Formation energy and volume per atom of crystals of space group Amm2

Below, the formation energy and volume per atom of 11 crystals of space group Amm2 are shown. These values were obtained from MACE-MPA-0 calculations in MACE. The mean atomic mass is not a result of the calculations. It follows from the formula.

```
crystal,mean atomic mass (u),formation energy (eV/atom),volume per atom (Å³)
SiGe,50.4,0.0075,21.70
ScVNi3N5,34.2,0.0040,14.02
PdPt3Ir2Si3,128.9,-0.5006,14.48
BaTiS3,56.3,-1.6259,22.92
MnWSi2,73.7,-0.1232,13.22
AlGa3Sb2As2,78.7,-0.2501,26.63
NiPtSi,94.0,-0.5754,13.23
HfGeO4,52.5,-2.6279,23.35
NaLaPb2O6,67.2,-1.6962,15.55
KNbO3,36.0,-2.6030,13.74
Ba2ScNbO6,50.9,-3.1729,14.71
```

At the top of the range in volume per atom stands AlGa3Sb2As2, with 26.63 Å³. At the bottom stands MnWSi2, with 13.22 Å³. No clear tendency links the formation energy to the volume per atom in these data.